Crystals of space group P6_3 that contain oxygen and their density, maximum zone-centre phonon frequency without LO shift and minimum optical phonon frequency

Set out below are the density, maximum zone-centre phonon frequency without LO shift and minimum optical phonon frequency of 9 crystals of space group P6_3 that contain oxygen. Every value was calculated with MACE 0.3.16, using MACE-MPA-0.

```
crystal   density (g/cm³)  max. phonon at Γ, no LO shift (cm⁻¹)  min. optical phonon at Γ (cm⁻¹)
InIO3                6.25                                   399                             -389
LiAgSO4              3.73                                  1123                             -105
NaLiSO4              2.21                                  1151                              -94
SnSiO4               2.95                                  1062                              -66
SiGeO4               2.65                                  1142                              -56
RbInSiO4             3.84                                  1016                              -28
RbScSiO4             2.90                                  1010                               56
RbGaSiO4             3.62                                  1044                               60
RbLiSO4              2.83                                  1115                               64
```

In most cases, the crystal with the higher density of a given pair is the one with the lower maximum zone-centre phonon frequency without LO shift. Compare LiAgSO4 with RbScSiO4. With 3.73 g/cm³ against 2.90 g/cm³, LiAgSO4 has a higher density, yet its maximum zone-centre phonon frequency without LO shift of 1123 cm⁻¹ is higher than the 1010 cm⁻¹ of RbScSiO4. The density is highest for InIO3, with 6.25 g/cm³, and lowest for NaLiSO4, with 2.21 g/cm³. A negative figure among the phonon frequencies tabulated here should be understood as an imaginary frequency, from which it follows that the structure is not stable in this form.